# Table of elastic constant C11 and formation energy for crystals of three elements

Values of elastic constant C11 and formation energy for 10 crystals of three elements follow. They were calculated with r2SCAN+D3(BJ)-ATM in the unnamed plane-wave code.

| crystal | C11 (GPa) | formation energy (eV/atom) |
|---|---|---|
| Al3Sb2As (P3m1) | 112 | −0.314 |
| In4SbN3 (P-43m) | 126 | 0.201 |
| SnSeS (P3m1) | 121 | −0.500 |
| In2SbP (P-4m2) | 99 | −0.234 |
| SiGeO4 (P-42_1m) | 393 | −2.374 |
| TiSiO4 (P-42_1m) | 363 | −3.056 |
| SnSiO4 (F-43m) | 133 | −2.139 |
| TiSiO4 (F-43m) | 146 | −3.076 |
| MoTeSe (R3m) | 153 | −0.505 |
| Mg2SnO4 (spinel) | 217 | −2.515 |

The formation energy ranges from −3.076 eV/atom for TiSiO4 (F-43m) to 0.201 eV/atom for In4SbN3. On the whole, the formation energy is lower where the elastic constant C11 is higher. The trend does not hold for SiGeO4 and TiSiO4 (F-43m). SiGeO4 has the higher elastic constant C11, 393 GPa against 146 GPa, but its formation energy is higher, −2.374 eV/atom against −3.076 eV/atom. Likewise, In4SbN3 has a higher elastic constant C11 than Al3Sb2As (126 GPa against 112 GPa), and its formation energy (0.201 eV/atom) is nonetheless higher than that of Al3Sb2As (−0.314 eV/atom). Mean formation energy: −2.632 eV/atom for the 5 crystals that contain oxygen, −0.270 eV/atom for the rest.